# Table of volume per atom and density for crystals of the Cu3Au type

For 12 crystals of the Cu3Au type we computed the volume per atom and density at the PBE level in VASP. The results are given in the following table. The mean atomic mass in the table comes straight from the formula, not from the calculations.

```
crystal,volume per atom (Å³),density (g/cm³),mean atomic mass (u)
Cs3Cu,67.8,2.8,115.57
CsCr3,27.7,4.3,72.22
RePb3,25.1,13.3,201.95
MoBr3,22.2,6.3,83.92
ZnSe3,20.3,6.2,75.57
Hf3F,19.9,11.5,138.62
Li3V,17.2,1.7,17.94
ZnS3,16.9,4.0,40.39
EuBe3,16.5,4.5,44.75
Si3O,13.1,3.2,25.06
Cr3Co,11.3,7.9,53.73
ZnO3,9.8,4.8,28.34
```

Crystals with a larger volume per atom tend to have a higher mean atomic mass as well, though not in every case. One exception is CsCr3 compared with Hf3F: CsCr3 has the larger volume per atom of the two (27.7 Å³ against 19.9 Å³), yet its mean atomic mass is lower (72.22 u against 138.62 u). Likewise, Li3V has a larger volume per atom than Cr3Co (17.2 Å³ vs. 11.3 Å³) but a mean atomic mass that is lower (17.94 u vs. 53.73 u). The largest volume per atom in the table belongs to Cs3Cu (67.8 Å³), and the smallest to ZnO3 (9.8 Å³).